# Computed work function, net spin moment per atom and density of states near the Fermi level for films with (111) faces

Below are 8 films with (111) faces. Their work function, net spin moment per atom and density of states near the Fermi level were calculated with PBE. The program was SIESTA 5.4.2. The atomic positions and cells had already been relaxed with PBEsol.

```
crystal         crystal structure                    film  work function (eV)  net moment per atom (μB)  DOS within 0.2 eV of the Fermi level (states/eV per atom)
Cs2IrCl6(111)               Fm-3m                   5.8 Å               5.503                     0.111                                                        0.8
MnPt6Mo(111)                    –  9 Å, Mo at the surface               5.295                     0.610                                                        0.8
TiCo3(111)             Cu3Au type                  10.2 Å               4.442                     0.692                                                        1.2
Fe3Pt3Ge2(111)                  –  8 Å, Pt at the surface               4.882                     0.901                                                        0.6
Co3Au(111)             Cu3Au type                   6.3 Å               4.790                     1.316                                                        0.8
GaFe3(111)             Cu3Au type                   6.2 Å               4.605                     1.835                                                        1.1
Fe3Pt(111)             Cu3Au type                   4.2 Å               4.708                     2.273                                                        1.2
Fe(111)                       bcc                   7.2 Å               3.594                     2.534                                                        1.1
```

The work function ranges from 3.594 eV for Fe(111) to 5.503 eV for Cs2IrCl6(111). As a rule, a larger work function goes with a smaller net spin moment per atom in this table.

Compare Co3Au(111) with TiCo3(111). Co3Au(111) has a work function of 4.790 eV, TiCo3(111) one of 4.442 eV. Still, Co3Au(111) has a larger net spin moment per atom, with 1.316 μB against 0.692 μB. Split the table into two groups. The 4 crystals that contain iron have a mean work function of 4.447 eV. The rest have a mean of 5.008 eV.